For this exercise I calculated the volume per atom and density of 9 crystals of space group P-6m2 that contain tin with PBEsol, running GPAW 26.7.0, and collected the results in the table below. The mean atomic mass column is taken from the formula, not from the calculations.

| crystal | volume per atom (Å³) | mean atomic mass (u) | density (g/cm³) |
|---|---|---|---|
| In7Sn | 25.557 | 115.31 | 7.492 |
| InAgSn2 | 25.215 | 115.03 | 7.575 |
| CsSn2AsBr2 | 32.287 | 100.84 | 5.186 |
| RbSn2AsBr2 | 31.041 | 92.94 | 4.972 |
| KSn2AsBr2 | 29.964 | 85.21 | 4.722 |
| Zr4AlSn | 20.627 | 85.10 | 6.851 |
| NaSn2AsBr2 | 27.549 | 82.52 | 4.974 |
| InCu6Sn | 13.784 | 76.85 | 9.258 |
| Cu5Sn | 13.944 | 72.74 | 8.663 |

Of all entries, InCu6Sn has the highest density, at 9.258 g/cm³, and KSn2AsBr2 the lowest, at 4.722 g/cm³. Crystals with a larger volume per atom mostly have a lower density. Not every pair fits. The density of CsSn2AsBr2 is higher than that of KSn2AsBr2 (5.186 g/cm³ against 4.722 g/cm³), although the volume per atom of CsSn2AsBr2 is larger (32.287 Å³ against 29.964 Å³). I find CsSn2AsBr2 denser than KSn2AsBr2, although CsSn2AsBr2 has the larger volume per atom. The explanation is the mean atomic mass, 100.84 u for CsSn2AsBr2 and 85.21 u for KSn2AsBr2. With density being mass over volume per atom, nothing else is needed. I split the table into the 4 crystals that contain bromine and the remaining ones. Their mean densities are 4.963 g/cm³ and 7.968 g/cm³. Take the series NaSn2AsBr2 4.974 g/cm³, KSn2AsBr2 4.722 g/cm³, RbSn2AsBr2 4.972 g/cm³, CsSn2AsBr2 5.186 g/cm³. One element goes down its group step by step, yet the density does not change in one direction.